## Table of density, formation energy and volume per atom for crystals that contain platinum

Here we give the density, formation energy and volume per atom of 9 crystals that contain platinum. The values come from PBE+D3(BJ) calculations in GPAW 26.7.0. Note one point about the mean atomic mass. It is taken from the formula, not calculated.

| crystal | density (g/cm³) | formation energy (eV/atom) | volume per atom (Å³) | mean atomic mass (u) |
|---|---|---|---|---|
| Pt3Te2Se3S (P3m1) | 9.9 | -0.3518 | 20.696 | 123.27 |
| PtSeS (P-3m1) | 9.2 | -0.3970 | 18.464 | 102.04 |
| PtTe2 (CdI2 type) | 10.4 | -0.4012 | 23.912 | 150.09 |
| TiPtTe4 (C2/m) | 8.2 | -0.4303 | 25.352 | 125.56 |
| VPtSe4 (C2/m) | 7.8 | -0.4338 | 19.958 | 93.65 |
| PtS2 (P6_3mc) | 7.7 | -0.4448 | 18.523 | 86.40 |
| TiPt3Te4Se4 (P3m1) | 9.1 | -0.4451 | 22.261 | 121.62 |
| PtMo3S8 (P-6m2) | 5.8 | -0.7001 | 17.501 | 61.62 |
| HfPtSe2S2 (P-3m1) | 7.9 | -0.8832 | 20.754 | 99.27 |

As a rule, the formation energy is higher where the density is higher. The rule does not always hold. Among the departures from this tendency is TiPt3Te4Se4. Its density of 9.1 g/cm³ exceeds the 7.8 g/cm³ of VPtSe4, whereas its formation energy (-0.4451 eV/atom) is lower than the -0.4338 eV/atom found for VPtSe4. HfPtSe2S2 and PtS2 also break the trend. The density of HfPtSe2S2 is higher, at 7.9 g/cm³ against 7.7 g/cm³. But the formation energy of HfPtSe2S2 is lower, at -0.8832 eV/atom against -0.4448 eV/atom.